# Results for crystals that contain antimony: formation energies

In GPAW 26.7.0, we ran PBEsol calculations on 11 crystals that contain antimony. The table holds the resulting formation energies. The mean atomic mass follows from the formula of each crystal, so it is not a calculated result.

| crystal | mean atomic mass (u) | formation energy (eV/atom) |
|---|---|---|
| CuAgSi4Sb6 (Cm) | 85 | 0.187 |
| V3Sb2 (R-3m) | 79 | −0.197 |
| Al4SbAs2P (Amm2) | 51 | −0.352 |
| K3Na3Sb2O8 (P2) | 35 | −1.617 |
| Sb2As2Te4SeS (Imm2) | 101 | 0.048 |
| NbCo2SbS2 (Pmn2_1) | 66 | −0.336 |
| LiSbSe2 (I4_1/amd) | 72 | −0.656 |
| Al2Ga2Bi3Sb (Pm) | 118 | 0.062 |
| Mg3SbAs (P2/c) | 54 | −0.482 |
| GaSbAs2 (Pm) | 85 | 0.024 |
| Al4BSb5 (Imm2) | 73 | 0.050 |

In most cases, the crystals whose mean atomic mass is higher are also those whose formation energy is higher. One exception is LiSbSe2, whose mean atomic mass of 72 u is higher than the 51 u of Al4SbAs2P, whilst its formation energy, −0.656 eV/atom, is lower than −0.352 eV/atom. Likewise, GaSbAs2 has a higher mean atomic mass than Al4BSb5 (85 u and 73 u), although the formation energy of GaSbAs2, 0.024 eV/atom, is lower than the 0.050 eV/atom found for Al4BSb5.

The calculations say nothing about whether each of these crystals can be made. Some of them have so far existed only on paper.